### Crystals that contain indium compared by formation energy and minimum direct gap

For 16 crystals that contain indium we computed the formation energy and minimum direct gap at the PBEsol level in VASP 6.6.1. The results are given in the following table. The mean atomic mass needs no calculation of this kind, since the formula fixes it.

| crystal | structure | mean atomic mass (u) | formation energy (eV/atom) | minimum direct gap (eV) |
|---|---|---|---|---|
| Al3InN4 | P6_3mc | 31 | -1.1141 | 2.62 |
| Al2GaInN4 | I-42m | 37 | -0.8789 | 1.89 |
| Y2In5N7 | R-3m | 61 | -0.4464 | 0.84 |
| Rb2LiInCl6 | P4/mmm | 51 | -1.6168 | 1.43 |
| Ba4Y2ScInSe10 | Cm | 93 | -1.7931 | 1.45 |
| In2Te3 | P6_1 | 122 | -0.2397 | 0.79 |
| AlGa2InP4 | Pm | 51 | -0.3718 | 1.46 |
| InAlN2 | P-3m1 | 42 | -0.5144 | 1.49 |
| ScInAg2S4 | P222_1 | 63 | -0.7639 | 1.31 |
| Ga3InN4 | Cm | 48 | -0.4270 | 0.99 |
| ScAl2InN4 | P4mm | 34 | -1.0407 | 0.71 |
| InB2PN2 | Cm | 33 | -0.1753 | 0.85 |
| AlGaIn4P6 | P3m1 | 62 | -0.2635 | 0.65 |
| Na3In2F5 | I4/mmm | 39 | -2.2333 | 1.87 |
| InBSbP | R3m | 70 | 0.1257 | 0.63 |
| AlIn3As2P2 | C2 | 73 | -0.2717 | 0.65 |

Crystals with a larger minimum direct gap tend to have a lower formation energy, though not in every case. The trend does not hold for AlGa2InP4 and ScAl2InN4. The minimum direct gap is 1.46 eV for AlGa2InP4 and 0.71 eV for ScAl2InN4, while the formation energy is -0.3718 eV/atom for AlGa2InP4, which is higher than the -1.0407 eV/atom of ScAl2InN4. Al2GaInN4 and Na3In2F5 have nearly the same minimum direct gap (1.89 eV and 1.87 eV), but clearly different formation energies: -0.8789 eV/atom for Al2GaInN4 and -2.2333 eV/atom for Na3In2F5.